**Young's modulus and Poisson's ratio for a set of crystals of three elements**

For 8 crystals of three elements, Young's modulus and Poisson's ratio were calculated with UPET at the PET-OMAD-S level, and the results are collected below.

```
crystal      structure  Young's modulus (GPa)  Poisson's ratio
Zr2HfB6           R-3m                  473.3           0.1520
Sc4AlN5           I4/m                  378.7           0.1981
Zr3VC4            Cmmm                  400.1           0.2146
Ga6Sb5As            Cm                   70.5           0.2653
ZrNbN2           P-3m1                  334.8           0.2905
YTaO4             C2/c                  197.9           0.2928
Ta3Al2W3           R32                  240.4           0.3048
TiPdGe    half-Heusler                  131.9           0.3412
```

As a rule, a higher Young's modulus goes along with a lower Poisson's ratio in this table. The trend does not hold for Ta3Al2W3 and Ga6Sb5As. Although Ta3Al2W3 has the higher Young's modulus (240.4 GPa against 70.5 GPa), its Poisson's ratio is higher: 0.3048 against 0.2653. The highest Poisson's ratio in the table belongs to TiPdGe, at 0.3412, and the lowest to Zr2HfB6, at 0.1520.